# Calculated lattice parameter a, formation energy, density and band gap of crystals of space group Pm-3m that contain oxygen

For 6 crystals of space group Pm-3m that contain oxygen, we calculated the lattice parameter a, formation energy, density and band gap with r2SCAN+rVV10 in VASP, and the results are collected in the table below.

| crystal | a (Å) | formation energy (eV/atom) | density (g/cm³) | band gap (eV) |
|---|---|---|---|---|
| Hf3SnO8 | 5.0384 | −3.35 | 10.155 | 1.1 |
| Hf3NbO8 | 5.0121 | −3.59 | 9.975 | 0.0 |
| Hf3GeO8 | 4.9713 | −3.17 | 9.949 | 0.0 |
| ZrHf3O8 | 5.0392 | −3.89 | 9.793 | 4.0 |
| Hf3TiO8 | 4.9733 | −3.71 | 9.603 | 2.0 |
| Ca3GeO | 4.7027 | −1.77 | 3.335 | 0.2 |

There is a clear tendency for the band gap to be smaller in crystals whose formation energy is higher. Exceptions do occur. Ca3GeO has a higher formation energy than Hf3NbO8 (−1.77 eV/atom against −3.59 eV/atom), yet its band gap is larger (0.2 eV against 0.0 eV).